We calculated the maximum atomic spin moments of 14 crystals that contain cobalt with PBEsol, using SIESTA 5.4.2, and collected the results in the table below. The mean atomic mass in the table comes straight from the formula, not from the calculations.

\begin{tabular}{lrr}
\hline
crystal & max. spin moment of an atom (μB) & mean atomic mass (u) \\
\hline
MnCoSb4 (P2/m) & 2.264 & 100.15 \\
LaCoAgGe2 (I-4m2) & 1.172 & 90.19 \\
Co7Pd2Sn3 (P3m1) & 1.666 & 81.79 \\
CoCuPd (P-3m1) & 1.746 & 76.30 \\
Fe3Co4Pt (Cmmm) & 2.803 & 74.79 \\
Mn3Co2NiGe6 (Cmmm) & 1.697 & 64.76 \\
GaCo2 (Cmmm) & 0.736 & 62.53 \\
CoNiCu (Cm) & 1.604 & 60.39 \\
Co3Ni5 (P2/m) & 1.669 & 58.78 \\
FeCo3 (Cu3Au type) & 2.485 & 58.16 \\
MnFe6Co5 (Pmmm) & 2.776 & 57.06 \\
CoSb2O6 (P4\_2/mnm) & 2.590 & 44.27 \\
Ti2Al5Co (P4/mmm) & 0.731 & 36.20 \\
FeCoB2 (Pmn2\_1) & 1.139 & 34.10 \\
\hline
\end{tabular}

The largest maximum atomic spin moment in the table belongs to Fe3Co4Pt (2.803 μB), and the smallest to Ti2Al5Co (0.731 μB). The maximum atomic spin moment and the mean atomic mass appear unrelated in this table, at least in any clear way. The 4 crystals that contain iron have a mean maximum atomic spin moment of 2.301 μB, compared with 1.587 μB for the others.